### Maximum gap near the Fermi level, maximum atomic spin moment and distance to the site's neighbours of point defects in crystals that contain oxygen

In this example, 7 point defects in crystals that contain oxygen are compared. Their maximum gap near the Fermi level, maximum atomic spin moment and distance to the site's neighbours were calculated with PBEsol, using GPAW 26.7.0.

```
crystal   crystal structure                      defect  max. gap near the Fermi level (eV)  max. spin moment of an atom (μB)  mean distance to neighbours (Å)
HfO2                 P2_1/c  La-doped, cell of 24 atoms                                 4.0                             0.095                             2.37
Sc2Ti2O7               C2/m                    16.7% Mg                                 3.6                             0.079                             2.14
GeO2                 P3_221                    16.7% Al                                 3.1                             0.164                             1.76
YAl3O6                   R3                    8.33% Ge                                 2.9                             0.250                             2.07
ZnCdW2O8                 P2                     12.5% F                                 2.8                             0.514                             2.28
Sr3P2O8                R-3m                     12.5% F                                 1.9                             0.257                             2.20
MnGeO3                  R-3  Bi-doped, cell of 40 atoms                                 0.7                             4.265                             2.29
```

When the crystals are compared in pairs, the one with the larger maximum gap near the Fermi level usually has the smaller maximum atomic spin moment. An exception to this tendency is formed by La-doped HfO2 and Sc2Ti2O7 with 16.7% Mg. The maximum gap near the Fermi level of La-doped HfO2 is larger (4.0 eV against 3.6 eV), yet its maximum atomic spin moment (0.095 μB) is larger than that of Sc2Ti2O7 with 16.7% Mg (0.079 μB). For La-doped HfO2, the maximum gap near the Fermi level is largest in the table, at 4.0 eV. For Bi-doped MnGeO3, it is smallest, at 0.7 eV.